We calculated the minimum direct gaps of 10 crystals of space group Cm that contain sulfur. The method was PBE, and the runs were done in GPAW. One point on the geometry. The structures come from an earlier relaxation with r2SCAN. Keep in mind that the mean atomic mass is not computed. It is fixed by the formula.

| crystal | mean atomic mass (u) | minimum direct gap (eV) |
|---|---|---|
| CdHgS2 | 94.28 | 0.353 |
| Cd4TeSeS2 | 90.04 | 0.433 |
| ZnCd5Se5S | 87.86 | 0.677 |
| Cd2SeS | 83.96 | 0.796 |
| Cd5SeS4 | 76.93 | 0.900 |
| Cd5PbSe4S2 | 95.77 | 1.312 |
| Zn2SeS | 60.45 | 1.647 |
| Mg4TeSeS2 | 45.99 | 2.028 |
| Mg2SeS | 39.91 | 2.941 |
| Mg5SeS4 | 32.87 | 3.062 |

The minimum direct gap and the mean atomic mass tend to go opposite ways. A larger minimum direct gap usually comes with a lower mean atomic mass. There can be exceptions. Cd5PbSe4S2 and ZnCd5Se5S break the pattern. The minimum direct gap of Cd5PbSe4S2 is larger: 1.312 eV against 0.677 eV. But its mean atomic mass is higher: 95.77 u against 87.86 u.

Group the crystals. The 3 that contain magnesium have a mean minimum direct gap of 2.677 eV. The remaining ones have a mean of 0.874 eV. In the table, Mg5SeS4 has the largest minimum direct gap. That value is 3.062 eV. At the other end sits CdHgS2, with 0.353 eV.

We should keep in mind that not all of these crystals may be makeable. Calculations of this kind cannot show that. Some exist only on paper.